Maximum zone-centre phonon frequency without LO shift, electron–phonon coupling constant and electron mean free path at 300 K across a set of crystals that contain indium

None of the values in this table are measured. The maximum zone-centre phonon frequency without LO shift, electron–phonon coupling constant and electron mean free path at 300 K of these 11 crystals that contain indium come from PBEsol calculations carried out in the unnamed code.

| crystal | max. phonon at Γ, no LO shift (cm⁻¹) | electron–phonon coupling λ | electron mean free path at 300 K (nm) |
|---|---|---|---|
| Mg2InN (R-3m) | 486.89 | 0.6 | 6.3 |
| Sc3InB (Pm-3m) | 456.62 | 0.7 | 2.2 |
| InCd2N (R-3m) | 351.29 | 0.9 | 4.5 |
| La2InSi (Amm2) | 253.39 | 0.5 | 2.4 |
| InCuPd2 (P3m1) | 234.52 | 0.3 | 11.2 |
| InAuPd2 (P-3m1) | 219.24 | 0.3 | 14.8 |
| InPd5 (R32) | 211.38 | 0.1 | 15.2 |
| InPt7 (Fm-3m) | 204.55 | 0.4 | 5.3 |
| InAg2Au (P-6m2) | 168.75 | 0.3 | 18.1 |
| InAg5 (R32) | 167.61 | 0.2 | 25.5 |
| InAg6Sn (Fm-3m) | 163.65 | 0.3 | 14.6 |

The highest maximum zone-centre phonon frequency without LO shift in the table belongs to Mg2InN, at 486.89 cm⁻¹, and the lowest to InAg6Sn, at 163.65 cm⁻¹. A larger electron–phonon coupling constant usually goes with a higher maximum zone-centre phonon frequency without LO shift in this table. This is a tendency, and it has exceptions. A counterexample is InAg6Sn, which has a larger electron–phonon coupling constant than InPd5 (0.3 against 0.1) and still a maximum zone-centre phonon frequency without LO shift that is lower (163.65 cm⁻¹ against 211.38 cm⁻¹). The 3 crystals that contain silver have a mean maximum zone-centre phonon frequency without LO shift of 166.67 cm⁻¹. For the others the mean is 302.24 cm⁻¹.